### Worked example on crystals that contain nitrogen: volume per atom and density

Using MACE 0.3.16 with MACE-MPA-0, the volume per atom and density were calculated for each of 10 crystals that contain nitrogen, and the table records the results.

\begin{tabular}{lrr}
\hline
crystal & volume per atom (Å³) & density (g/cm³) \\
\hline
ScAlN2 (Cm) & 10.2 & 4.070 \\
ZrNbCrN3 (P3m1) & 10.5 & 7.354 \\
TiNb4N5 (I4/mmm) & 10.7 & 7.600 \\
Sc4AlN5 (C2/m) & 10.9 & 4.207 \\
Si2GeN4 (Pm) & 11.2 & 3.900 \\
ScInN2 (P4/mmm) & 12.3 & 6.362 \\
Al6AsN5 (Cm) & 12.3 & 3.459 \\
Ag3NO4 (P-43n) & 12.9 & 6.437 \\
AlIn3N4 (Pm) & 14.6 & 6.083 \\
SiSn5N8 (Pm) & 15.9 & 5.490 \\
\hline
\end{tabular}

Sorting the crystals by density left their volume per atom values in no recognisable order. For each crystal, the density is the mean atomic mass over the volume per atom. In units of u and Å³, this ratio times 1.6605 gives the density in g/cm³. We split the table into the 4 crystals that contain aluminium and the others. The mean density was 4.455 g/cm³ for the first group and 6.191 g/cm³ for the second.